## Surface energy, work function and density of states near the Fermi level for films that contain carbon

This table gives the surface energy, work function and density of states near the Fermi level of 7 films that contain carbon. The values come from PBE calculations run in Quantum ESPRESSO 7.5.

```
crystal,crystal structure,film,surface energy (J/m²),work function (eV),DOS within 0.2 eV of the Fermi level (states/eV per atom)
Hf5C2N3(100),R-3m,8.3 Å,3.454,4.8,0.5
Ta3CN2(010),Ama2,4.5 Å,3.411,4.6,0.9
Nb2MoCN2(11-20),P-6m2,7.4 Å,2.574,4.1,0.6
V3CN2(10-10),P-3m1,10.1 Å,2.086,4.2,0.8
Hf3CN2(010),Immm,9.1 Å,1.533,2.5,0.2
ZrTiC2(010),Pmmn,6.8 Å,1.528,4.0,0.2
Ti2SiC(100),P2_1/m,9.3 Å,1.394,3.5,0.8
```

The largest work function in the table belongs to Hf5C2N3(100), at 4.8 eV. The smallest belongs to Hf3CN2(010), at 2.5 eV. In most cases, the crystal with the higher surface energy also has the larger work function. Some pairs break this pattern. Against the trend, the work function of Nb2MoCN2(11-20) is smaller than that of V3CN2(10-10), at 4.1 eV against 4.2 eV. This holds although the surface energy of Nb2MoCN2(11-20) is higher, at 2.574 J/m² against 2.086 J/m². The surface energy is almost equal for Hf3CN2(010) (1.533 J/m²) and ZrTiC2(010) (1.528 J/m²). The work function is 2.5 eV for Hf3CN2(010) and 4.0 eV for ZrTiC2(010).